### Minimum direct gap, volume per atom, effective electron mass and effective hole mass in a set of crystals that contain silver

Here are minimum direct gap, volume per atom, effective electron mass and effective hole mass for 15 crystals that contain silver. Every value was calculated with PBEsol, using SIESTA 5.4.2. Whether every crystal here can be made is not something these calculations show. Some are known only on paper.

\begin{tabular}{lrrrrr}
\hline
crystal & structure & minimum direct gap (eV) & volume per atom (Å³) & electron mass (mₑ) & hole mass (mₑ) \\
\hline
AgAuI2 & P3m1 & 0.414 & 34.06 & 0.1 & 0.188 \\
CuAgCl2 & P-4m2 & 0.562 & 21.13 & 0.2 & 0.774 \\
AlGaAg2Se4 & I-4 & 0.750 & 24.53 & 0.1 & 0.250 \\
CaAg2S2 & P-3m1 & 0.921 & 20.08 & 0.2 & 0.380 \\
KLi4Ag3S4 & P-43m & 1.047 & 18.91 & 0.2 & 0.481 \\
GaCd2AgS4 & Pmn2\_1 & 1.169 & 23.23 & 0.1 & 0.393 \\
GaAgSnS4 & I-4 & 1.364 & 23.30 & 0.2 & 0.407 \\
Ag2WO4 & spinel & 1.490 & 14.17 & 0.6 & 2.096 \\
TaAg3Te2Se2 & Cmm2 & 1.761 & 30.63 & 1.0 & 0.484 \\
NaAg3I4 & P-43m & 1.932 & 36.37 & 0.2 & 0.549 \\
Li3Ag2BrCl4 & R3m & 1.960 & 23.35 & 0.5 & 1.423 \\
Mg2GaAgS4 & Pmn2\_1 & 2.178 & 22.22 & 0.2 & 0.862 \\
LiAgB2S4 & I-4 & 2.421 & 15.34 & 0.5 & 0.999 \\
LuAgO2 & R-3m & 2.745 & 15.51 & 0.5 & 0.726 \\
LaAgO2 & R-3m & 3.037 & 19.07 & 0.7 & 1.232 \\
\hline
\end{tabular}

For AgAuI2 the effective hole mass is 0.188 mₑ, the smallest in the set, whereas Ag2WO4 reaches 2.096 mₑ, the largest. By and large, the effective hole mass is larger for crystals whose effective electron mass is larger. TaAg3Te2Se2 goes against this: its effective electron mass is larger than that of Li3Ag2BrCl4 (1.0 mₑ against 0.5 mₑ), yet its effective hole mass is smaller, 0.484 mₑ against 1.423 mₑ. Splitting the table, the 3 crystals that contain oxygen average 1.351 mₑ in effective hole mass, and the others 0.599 mₑ.